Calculations with PET-MAD-S 1.6 in UPET supplied the elastic constant C44 and formation energy for the 13 crystals that contain bismuth listed here.

```
crystal	structure	C44 (GPa)	formation energy (eV/atom)
AlWBi	I4mm	90	0.5472
Nb6BiSb	Pm-3	72	-0.2020
Zr2Rh2BiSb	R3m	54	-0.9883
AlGa3Bi4	P-43m	31	-0.0189
In2CuBiSe2	I-4m2	26	-0.3282
SrLaBi	I4/mmm	24	-0.9356
GeBi2Te2Se2	R3m	17	-0.0028
V3BiSb	R-3m	13	-0.0304
BaBi2	P6/mmm	8	-0.7207
SnPbBi2	P-6m2	6	0.1748
InTlBi2	P4/mmm	5	0.0629
PtBi2	I4/mmm	2	-0.0620
LiIn2Bi	Heusler	1	-0.0421
```

No consistent connection between elastic constant C44 and formation energy can be read from these values.